## Table: degrees of spin polarisation near the Fermi level of crystals that contain titanium

The table lists the degrees of spin polarisation near the Fermi level of 14 crystals that contain titanium, calculated with LDA in VASP 6.6.1. The calculations use geometries relaxed earlier with PBEsol. The column for mean atomic mass is derived from the formula of each crystal and involves no calculation.

\begin{tabular}{lrr}
\hline
crystal & mean atomic mass (u) & degree of spin polarisation (\%) \\
\hline
TiBO3 (R-3c) & 21 & 99.0 \\
TiVO4 (Cmmm) & 27 & 82.8 \\
TiVO4 (I-4m2) & 27 & 83.3 \\
TiCrN2 (R-3m) & 32 & 4.9 \\
TiCrN2 (P4/mmm) & 32 & 33.9 \\
TiNbO4 (I-4m2) & 34 & 15.2 \\
TiNbO4 (P4/mmm) & 34 & 66.5 \\
ZrTiCrN3 (P3m1) & 39 & 6.1 \\
TiNbCrN3 (P3m1) & 39 & 8.0 \\
TiMnSi2 (Pmn2\_1) & 40 & 35.7 \\
Ti3AlCo4 (Im-3m) & 51 & 10.8 \\
Hf2Ti2CrN5 (Imm2) & 57 & 0.1 \\
TiAu (CsCl type) & 122 & 4.6 \\
LaTiPb4 (P6/mmm) & 169 & 14.4 \\
\hline
\end{tabular}

Crystals with a higher degree of spin polarisation near the Fermi level tend to have a lower mean atomic mass, though not without exception. TiMnSi2 is an exception to this: its degree of spin polarisation near the Fermi level is higher than that of TiCrN2 (R-3m) (35.7 % against 4.9 %), yet its mean atomic mass is higher (40 u against 32 u).

The 5 crystals that contain oxygen have a mean degree of spin polarisation near the Fermi level of 69.4 %, against 13.2 % for the others. TiBO3 shows the highest degree of spin polarisation near the Fermi level in the table (99.0 %). The lowest degree of spin polarisation near the Fermi level belongs to Hf2Ti2CrN5 (0.1 %).